Crystals that contain niobium and their mean nearest-neighbour distance and density

Table entries give the mean nearest-neighbour distance and density for 14 crystals that contain niobium. These values come from PBE calculations carried out in VASP. The mean atomic mass is determined by the formula and does not depend on the calculations.

```
crystal        structure  mean atomic mass (u)  mean nearest-neighbour distance (Å)  density (g/cm³)
Ti2NbRu3          P4/mmm                    82                                 2.67            9.040
TaNbAs3P              Cm                    88                                 2.59            8.217
Zr2Nb4C3           P-3m1                    66                                 2.22            7.218
Sr4TaNbAl2O12     I4/mmm                    44                                 2.10            5.845
Ba4ScNbSe8          C2/m                    94                                 2.78            5.028
NbW6              I4/mmm                   171                                 2.76           17.298
TaNb2N3            P-6m2                    68                                 2.23           10.344
NbC                  R3m                    52                                 2.08            6.175
Sr2NbInN4           C2/m                    55                                 2.29            6.288
HfNbGe2O8          I-4m2                    45                                 1.83            6.407
Nb8AsP7               C2                    65                                 2.54            6.639
Hf3NbO8             C2/m                    63                                 2.07            8.344
HfTa4NbC6           Cmmm                    89                                 2.24           12.932
Hf2NbO6            P-3m1                    61                                 2.18            9.379
```

The table shows a tendency for the mean nearest-neighbour distance to grow as the mean atomic mass grows. The tendency does not hold for Zr2Nb4C3 and Sr2NbInN4: Zr2Nb4C3 has the higher mean atomic mass, 66 u against 55 u, but a smaller mean nearest-neighbour distance, 2.22 Å against 2.29 Å. The tendency is broken once more by TaNb2N3 in comparison with Nb8AsP7. Of the two, TaNb2N3 shows the higher mean atomic mass, 68 u as opposed to 65 u. Its mean nearest-neighbour distance of 2.23 Å is smaller than that of Nb8AsP7, which is 2.54 Å. The mean nearest-neighbour distance ranges from 1.83 Å for HfNbGe2O8 to 2.78 Å for Ba4ScNbSe8.